Calculated formation energy, mean nearest-neighbour distance and band gap are given for 9 crystals that contain zinc. The calculations were done with PBEsol in the unnamed plane-wave code.

| crystal | structure | formation energy (eV/atom) | mean nearest-neighbour distance (Å) | band gap (eV) |
|---|---|---|---|---|
| MgZnO2 | Cmmm | -2.037 | 1.95 | 1.95 |
| Ta2Zn3CdN6 | C2 | -0.398 | 1.99 | 1.44 |
| Sr2ZnMoO6 | I4/m | -2.435 | 2.06 | 2.20 |
| ZnCoPb2S4 | P4/mmm | -0.232 | 2.36 | 0.00 |
| ZnCd3Se4 | P3m1 | -0.573 | 2.56 | 0.56 |
| SrZn5 | P6/mmm | -0.206 | 2.70 | 0.00 |
| Mg2ZnPb2 | P2/c | 0.071 | 2.82 | 0.00 |
| Zn2Bi | I4_1/amd | 0.170 | 2.89 | 0.00 |
| Mg5ZnTe6 | P-31m | -0.713 | 2.91 | 0.00 |

A tendency is seen between band gap and formation energy. Where the band gap is larger, the formation energy is mostly lower. One exception is Ta2Zn3CdN6 compared with Mg5ZnTe6: Ta2Zn3CdN6 has the larger band gap of the two (1.44 eV against 0.00 eV), yet its formation energy is higher (-0.398 eV/atom against -0.713 eV/atom). At the top of the range in formation energy stands Zn2Bi, with 0.170 eV/atom. At the bottom stands Sr2ZnMoO6, with -2.435 eV/atom.